### Crystals that contain calcium compared by minimum direct gaps

This entry covers 8 crystals that contain calcium. Their minimum direct gaps were calculated with TASK, using VASP 6.6.1. All calculations start from structures that had been relaxed with HSE06. Mean atomic masses are taken from the formulas.

\begin{tabular}{lrrr}
\hline
crystal & structure & mean atomic mass (u) & minimum direct gap (eV) \\
\hline
Ca2GeO4 & I4/mmm & 31.0 & 5.54 \\
CaF2 & fluorite & 26.0 & 10.46 \\
CaAg2S2 & P-3m1 & 64.0 & 1.98 \\
CaNbNO2 & P4mm & 35.8 & 2.96 \\
Ca6SeS5 & P-62m & 40.0 & 4.14 \\
BaCaTi2O6 & Pmm2 & 36.9 & 3.31 \\
CaAl4As4Se & R3m & 52.7 & 2.70 \\
CaInAgSe3 & Cm & 83.3 & 1.49 \\
\hline
\end{tabular}

The mean atomic mass tends to fall as the minimum direct gap rises. Some crystals do not follow this. Ca6SeS5 and CaNbNO2 do not fit the tendency. The minimum direct gap is 4.14 eV for Ca6SeS5 and 2.96 eV for CaNbNO2. The mean atomic mass is 40.0 u for Ca6SeS5 and 35.8 u for CaNbNO2, so the mean atomic mass of Ca6SeS5 is higher. The calculations say nothing about whether these crystals can be made. Some have only been computed.